### Calculated work function and density of states near the Fermi level for films with (100) faces

We calculated the work function and density of states near the Fermi level of 14 films with (100) faces with HSE06, using the unnamed plane-wave code. The results are shown in the table below. The atomic positions and cell shapes come from an earlier relaxation with r2SCAN.

```
crystal	crystal structure	film	work function (eV)	DOS within 0.2 eV of the Fermi level (states/eV per atom)
VO2(100)	Pnma	18.5 Å	6.929	0.060
LaCuAuGe2(100)	I-4m2	10.7 Å	3.987	0.290
La4InTe3(100)	I4/mmm	9.6 Å	3.069	0.368
Al3Ru4Mo(100)	I4/mmm	10.6 Å	4.828	0.373
Ba2Cu3O5(100)	Cmmm	7.9 Å	4.367	0.436
Sc5GeTe4(100)	I4/m	9.1 Å	3.171	0.459
CaNiGe(100)	P4/nmm	12.4 Å	3.282	0.466
Ni4Mo(100)	I4/m	11.3 Å	4.722	0.494
TiAu4(100)	I4/m	9.7 Å	5.024	0.504
ZrNi2Si2(100)	I4/mmm	11.2 Å	4.604	0.514
NbW8(100)	I4/mmm	14.3 Å	4.345	0.530
BaAg2Ge2(100)	I4/mmm	4.6 Å	3.321	0.565
VRh8(100)	I4/mmm	8.0 Å	4.268	0.776
Nb8In(100)	I4/mmm	9.8 Å	3.896	0.868
```

The crystal with the largest work function is VO2(100) (6.929 eV), and the one with the smallest work function is La4InTe3(100) (3.069 eV). In this table, the density of states near the Fermi level and the work function do not seem to be related in any clear way. It is instructive to compare La4InTe3(100) with Al3Ru4Mo(100). Their density of states near the Fermi level is almost the same (0.368 states/eV per atom and 0.373 states/eV per atom), yet the work function is 3.069 eV for La4InTe3(100) and 4.828 eV for Al3Ru4Mo(100).